Here we look at 11 point defects in crystals that contain platinum. For each one, rev-vdW-DF2 calculations in VASP gave the substitution energy, change in volume per atom and density of states near the Fermi level shown in the table.

```
crystal,crystal structure,defect,substitution energy (eV),change in volume (%),DOS within 0.4 eV of the Fermi level (states/eV per atom)
ZrPt2Se6,P-3m1,"Ta-doped, cell of 36 atoms",1.99,-0.478,0.267
PtSnSe4,P2/m,"As-doped, cell of 24 atoms",0.86,-2.457,0.239
Pt5Se7S3,P3m1,"Bi-doped, cell of 45 atoms",0.49,0.715,0.280
Pt4Se7S,Pm,"Fe-doped, cell of 24 atoms",0.24,-2.310,0.368
Pt3Se4S2,P3m1,"Sb-doped, cell of 36 atoms",0.23,1.297,0.248
PdPtTe2S2,Pm,"Br-doped, cell of 24 atoms",0.18,2.675,0.409
Pt3Te2Se2S2,P3m1,"As-doped, cell of 36 atoms",0.18,-0.411,0.316
Pt3Te2Se4,P3m1,"In-doped, cell of 36 atoms",-0.30,1.626,0.298
Pt3TeSe5,P3m1,"Ga-doped, cell of 36 atoms",-0.41,0.396,0.270
HfPtTe2S2,Pm,"Cl-doped, cell of 24 atoms",-0.45,2.168,0.278
TiPtS4,P-3m1,"Cl-doped, cell of 24 atoms",-0.59,1.529,0.342
```

The highest substitution energy in the table belongs to Ta-doped ZrPt2Se6 (1.99 eV), the lowest to Cl-doped TiPtS4 (-0.59 eV). In most cases a crystal with a larger change in volume per atom than another has a lower substitution energy. Not every pair follows this. For Br-doped PdPtTe2S2 and Cl-doped TiPtS4 the change in volume per atom is 2.675 % and 1.529 %, and the substitution energy is 0.18 eV and -0.59 eV, so Br-doped PdPtTe2S2 has the larger change in volume per atom but the higher substitution energy.